Sulfur-doped crystals: gap between filled and empty levels, change in volume per atom and distance to the site's neighbours

This brief covers 15 sulfur-doped crystals. Their gap between filled and empty levels, change in volume per atom and distance to the site's neighbours, as listed in the table, were calculated with r2SCAN+D3(BJ)-ATM in the unnamed plane-wave code.

```
crystal       crystal structure                     defect  gap between filled and empty levels (eV)  change in volume (%)  mean distance to neighbours (Å)
ZnCu2SiTe4                I-42m  S-doped, cell of 32 atoms                                       0.5                 -2.29                            2.313
InSiTe3                   P-31m  S-doped, cell of 30 atoms                                       0.7                 -1.43                            2.136
GaSb                zinc blende  S-doped, cell of 32 atoms                                       0.0                 -0.78                            2.513
ZnCdSe2                    P3m1  S-doped, cell of 36 atoms                                       1.3                 -0.76                            2.438
Ga4GeSb2Se                I-42m  S-doped, cell of 40 atoms                                       0.0                 -0.75                            2.487
Al4GaInAs2P4                 C2  S-doped, cell of 36 atoms                                       0.0                 -0.72                            2.485
Sb2TeSe2                    R3m  S-doped, cell of 35 atoms                                       0.6                 -0.50                            2.950
LaClO                    P4/nmm  S-doped, cell of 48 atoms                                       0.9                  0.18                            3.470
CaPdBN                   P4/nmm  S-doped, cell of 32 atoms                                       0.0                  2.61                            1.880
Sr3V2O8                    R-3m  S-doped, cell of 52 atoms                                       3.4                  2.72                            2.136
Ba2LaTaO6                   R-3  S-doped, cell of 30 atoms                                       3.3                  3.31                            2.546
KNbO3                      P4mm  S-doped, cell of 40 atoms                                       1.3                  3.32                            2.330
Sc3GaN4                    R-3m  S-doped, cell of 32 atoms                                       0.0                  3.39                            2.380
AlAgO2                   Pna2_1  S-doped, cell of 32 atoms                                       0.9                  3.56                            2.240
ZnGeO3                      R3c  S-doped, cell of 40 atoms                                       1.8                  3.62                            2.185
```

No clear relation between distance to the site's neighbours and change in volume per atom is evident in this table. Although their distance to the site's neighbours is almost equal, at 2.513 Å for S-doped GaSb and 2.546 Å for S-doped Ba2LaTaO6, the two differ markedly in change in volume per atom: -0.78 % against 3.31 %.